Listed: 15 crystals that contain oxygen, with their band gaps from HSE06 calculations in VASP. Structures: relaxed with LDA before these calculations. Mean atomic mass: taken from the formula, not from the calculations.

| crystal | mean atomic mass (u) | band gap (eV) |
|---|---|---|
| InCuO2 (P6_3/mmc) | 53 | 1.92 |
| Sr2HfPbO6 (Amm2) | 66 | 2.36 |
| TiCl2O (P4/mmm) | 34 | 2.40 |
| ZrTi2Pb3O9 (Cmmm) | 64 | 3.24 |
| HfTiO4 (Cmmm) | 48 | 3.73 |
| HfTiO4 (P2_1/c) | 48 | 3.75 |
| ZrTiPb2O6 (R3m) | 65 | 4.03 |
| ScGaIn2O6 (R3) | 44 | 4.25 |
| BaCaHfTiO6 (I-4) | 50 | 4.43 |
| HfTiO4 (Pc) | 48 | 4.54 |
| Sr2HfSnO6 (P4/mmm) | 57 | 4.72 |
| ScGaO3 (P6_3/mmc) | 33 | 4.91 |
| KLaHf2O6 (Pmm2) | 63 | 5.15 |
| HfO2 (rutile) | 70 | 5.71 |
| HfO2 (P4_2/nmc) | 70 | 6.32 |

The band gap is largest for HfO2 (P4_2/nmc) (6.32 eV) and smallest for InCuO2 (1.92 eV). The band gap does not follow the mean atomic mass in any clear way. The 3 crystals that contain lead have a mean band gap of 3.21 eV, the others one of 4.32 eV.